## Crystals that contain chlorine: maximum atomic spin moment, density and formation energy

Here 9 crystals that contain chlorine are set side by side by their maximum atomic spin moment, density and formation energy. Every value was computed with optB88-vdW using SIESTA.

| crystal | structure | max. spin moment of an atom (μB) | density (g/cm³) | formation energy (eV/atom) |
|---|---|---|---|---|
| FeCl2 | Pnn2 | 3.5 | 3.5 | -0.988 |
| MnPbCl6 | Pmma | 3.8 | 3.6 | -1.024 |
| FeClO | Pmmn | 3.5 | 3.7 | -1.211 |
| CrCl2 | Pnn2 | 3.8 | 3.1 | -1.265 |
| Ti2I3Cl3 | Pm | 0.0 | 4.0 | -1.657 |
| Ti2I2BrCl3 | Pm | 0.0 | 3.8 | -1.716 |
| Rb2ZnNiCl6 | P-3m1 | 1.4 | 3.4 | -1.718 |
| Ti2IBr2Cl3 | Pm | 0.0 | 3.7 | -1.783 |
| Ti2Br3Cl3 | Pm | 0.0 | 3.5 | -1.848 |

Ti2Br3Cl3 has the lowest formation energy in the table (-1.848 eV/atom), and FeCl2 the highest (-0.988 eV/atom). As a rule, crystals with a larger maximum atomic spin moment here also have a higher formation energy, though the pattern is not without exceptions. The trend does not always hold. CrCl2 has a larger maximum atomic spin moment than FeCl2 (3.8 μB against 3.5 μB), yet its formation energy is lower: -1.265 eV/atom compared with -0.988 eV/atom. Likewise, the maximum atomic spin moment of Rb2ZnNiCl6 is larger than that of Ti2I3Cl3, 1.4 μB against 0.0 μB, and still its formation energy is lower, with -1.718 eV/atom for Rb2ZnNiCl6 compared with -1.657 eV/atom for Ti2I3Cl3. The 4 crystals in the table that contain titanium have a mean formation energy of -1.751 eV/atom, compared with -1.241 eV/atom for the rest.